### Computed band gap and effective hole mass: crystals that contain germanium

The band gap and effective hole mass of 8 crystals that contain germanium in this table come from LDA calculations in GPAW. The structures used here are rev-vdW-DF2 relaxations.

| crystal | band gap (eV) | hole mass (mₑ) |
|---|---|---|
| ScGeSb3Te7 (P3m1) | 0.4 | 0.1 |
| GeSnS2 (P2_1/m) | 0.7 | 0.5 |
| ZnGeO2 (Cmc2_1) | 1.2 | 0.7 |
| Ge3Cl8 (P2_1/c) | 1.4 | 1.4 |
| GeSnTeSe (P2_1/m) | 0.4 | 0.4 |
| Y2Ge2Te5 (P-3m1) | 0.9 | 0.5 |
| GeSnO2 (Aem2) | 1.4 | 1.1 |
| Ge4TeSe3 (P4mm) | 0.3 | 0.1 |

Crystals with a larger effective hole mass mostly have a larger band gap as well. The 4 crystals that contain tellurium have a mean band gap of 0.5 eV, the others one of 1.2 eV.